Using the unnamed code at the PBE+D4 level, we have calculated the lattice parameters a of 8 crystals of space group I4/mmm, and the table below sets them side by side. We should add that the mean atomic mass does not come from the calculations, since it is fixed by the chemical formula alone.

| crystal | a (Å) | mean atomic mass (u) |
|---|---|---|
| TiH2 | 3.170 | 16.6 |
| Sr2Sb | 4.989 | 99.0 |
| SrO2 | 3.544 | 39.9 |
| BaAl4 | 4.512 | 49.1 |
| LaC2 | 3.911 | 54.3 |
| BaO2 | 3.810 | 56.4 |
| SnF4 | 4.136 | 38.9 |
| Ca2ZnN2 | 3.558 | 34.7 |

Of the crystals in the table, Sr2Sb has the largest lattice parameter a, 4.989 Å, and TiH2 the smallest, 3.170 Å. We can see a general tendency here: where the mean atomic mass is higher, the lattice parameter a is mostly larger as well. Looking closely, BaO2 and BaAl4 do not fit the pattern. The mean atomic mass is 56.4 u for BaO2 and 49.1 u for BaAl4, while the lattice parameter a is 3.810 Å for BaO2 and 4.512 Å for BaAl4, so the lattice parameter a of BaO2 is smaller.